Values of band gaps calculated for crystals that contain arsenic

For 8 crystals that contain arsenic, the band gaps given below were calculated with revPBE+D3 in SIESTA 5.4.2. The calculations rest on structures relaxed earlier with PBE. The mean atomic mass is independent of the calculations, being determined by the formula.

```
crystal        structure  band gap (eV)  mean atomic mass (u)
In4Sb2AsP             Pm            0.0                 101.1
AlGaIn2As3P          R3m            0.2                  72.8
GaAlAs2               Cm            1.1                  61.6
GaAs         zinc blende            0.3                  72.3
Ga2In2As3P           R3m            0.0                  78.1
Al2In2As3P           R3m            0.7                  67.4
AlGa5As6              Cm            0.6                  68.8
NaAlAsI             Fmmm            1.3                  62.9
```

Of the crystals listed, 5 contain aluminium. Their band gap averages 0.8 eV, that of the others 0.1 eV. Crystals with a higher mean atomic mass tend to have a smaller band gap. NaAlAsI is an exception: its mean atomic mass is higher than that of GaAlAs2 (62.9 u against 61.6 u), yet its band gap is larger (1.3 eV against 1.1 eV). With revPBE+D3, calculated band gaps are usually smaller than the measured values.